The table below gives the formation energy and density of 13 crystals of two elements, as calculated with WC in SIESTA 5.4.2. It should be understood that the mean atomic mass follows from the formula and is not a calculated result.

```
crystal            formation energy (eV/atom)  mean atomic mass (u)  density (g/cm³)
LiAu (CsCl type)                      -0.5267                   102           11.730
Sn3N4 (P6_3/m)                         0.1384                    59            5.763
BAs (zinc blende)                     -0.0542                    43            5.112
Nb5Ag3 (C2/m)                          0.2967                    99            9.364
PbF2 (fluorite)                       -2.4536                    82            7.892
CoGe2 (I4/mmm)                         0.1568                    68            8.032
CdSb (Pbca)                            0.0375                   117            6.793
YN (P4/nmm)                           -1.5998                    51            5.652
NiCu (WC type)                         0.0316                    61            9.386
Si3N4 (P6_3/m)                        -1.3510                    20            3.155
Ta2C (Pbcn)                           -0.6580                   125           15.171
Ga2O3 (R-3c)                          -1.9374                    37            6.298
Pt2Si (Pnma)                          -0.6283                   139           15.884
```

The highest formation energy in the table belongs to Nb5Ag3 (0.2967 eV/atom). The lowest is that of PbF2 (-2.4536 eV/atom). The values of the formation energy and those of the mean atomic mass vary independently of one another, as far as this table shows.